In this exercise we work with 13 crystals of space group Pm that contain phosphorus, whose band gaps were computed at the r2SCAN level in GPAW. Keep in mind that the mean atomic mass follows from the formula alone.

```
crystal       mean atomic mass (u)  band gap (eV)
In4BiSbP2                    106.5          0.000
In4Sb2AsP                    101.1          0.000
TaWMo2As2P2                   96.1          0.000
WMoSbAsP2                     89.7          0.000
Ta2NbPC2                      85.0          0.000
Ga4Sb2AsP                     78.5          0.554
Cd2GeSnAsP3                   73.0          0.000
AlIn7AsP7                     70.2          1.049
Al2In2SbAsP2                  67.8          0.818
AlIn3P4                       61.9          1.601
Al6Sb3As2P                    59.0          1.032
Al4Sb2AsP                     57.2          0.895
Al3InPN3                      33.6          0.220
```

Mean atomic mass and band gap tend to move in opposite directions here, a higher mean atomic mass mostly coming with a smaller band gap. Against the tendency, AlIn7AsP7 combines a higher mean atomic mass than Al3InPN3 (70.2 u against 33.6 u) with a band gap that is larger (1.049 eV against 0.220 eV). Among the crystals, 6 contain aluminium. Their mean band gap is 0.936 eV, while that of the others is 0.079 eV.